# Values of band gap and electron affinity for a set of sheets that contain iodine

We look at 12 sheets that contain iodine in this table. The columns hold the band gap and electron affinity. Every value was calculated with Quantum ESPRESSO using PBE+D3(BJ).

| crystal | form | band gap (eV) | electron affinity (eV) |
|---|---|---|---|
| LiAuI4 | 2 layers | 0.648 | 5.336 |
| HgI2 | 5 layers | 1.151 | 4.775 |
| AgI | 2 layers | 1.645 | 3.845 |
| AuI | single layer | 1.715 | 3.153 |
| Sb2S2IBr | single layer | 1.810 | 3.840 |
| AsI3 | 4 layers | 1.942 | 4.069 |
| SnPb3I8 | 2 layers | 2.159 | 3.801 |
| CdPbI4 | single layer | 2.278 | 3.829 |
| CdI2 | turned 180°, I over I | 2.303 | 3.954 |
| PbI2 | turned 180°, I over a deeper I | 2.470 | 3.755 |
| MgI2 | parallel, I over a deeper I | 3.590 | 2.733 |
| Li4I2O | 3 layers | 4.316 | 1.658 |

- The electron affinity and the band gap tend to move in opposite directions in this table. A crystal with a larger electron affinity will most often have a smaller band gap. A few may break the pattern.
- Not every pair follows the trend. For CdI2 the electron affinity is 3.954 eV and the band gap is 2.303 eV. For AuI they are 3.153 eV and 1.715 eV. So CdI2 has the larger electron affinity, but its band gap is larger.
- Start with the extremes. LiAuI4 has the largest electron affinity in the table, at 5.336 eV. Li4I2O has the smallest, at 1.658 eV.